### Point defects in crystals that contain iron and their change in volume per atom and distance to the site's neighbours

The table lists 9 point defects in crystals that contain iron. For each, it gives the change in volume per atom and distance to the site's neighbours. All values were calculated with EAM in LAMMPS 22 Jul 2025.

```
crystal    crystal structure                                             defect  change in volume (%)  mean distance to neighbours (Å)
Fe3Co4Ni5                 Pm                                             10% Au                 2.121                             2.57
Fe3Co                   Pmma                                             25% Ni                 0.245                             2.47
Fe5Co2                  Fmmm  12.5% Pt, +1.2% biaxial strain in the (001) plane                −0.006                             2.49
Fe3Co2Ni              P4/mmm    8.33% Cu, −3% biaxial strain in the (001) plane                 0.315                             2.47
FeNi                    Fmmm                                             25% Cu                 1.487                             2.54
Fe2CoPt                P-6m2                                           11.1% Al                 0.091                             2.61
Fe3Co5Pd2               P3m1                                           11.1% Cu                 0.202                             2.60
FeNi3             Cu3Au type                         Ti-doped, cell of 32 atoms                 1.414                             2.57
Fe3Ni8Pt                Pmmm                                           12.5% Co                 0.174                             2.50
```

Among these crystals, Fe3Co4Ni5 with 10% Au has the largest change in volume per atom. Fe5Co2 with 12.5% Pt has the smallest one. In this set, the distance to the site's neighbours does not follow the change in volume per atom in any clear way. Consider the crystals that contain nickel. There are 5 of them. On average their change in volume per atom is 1.102 %, against 0.133 % for the others.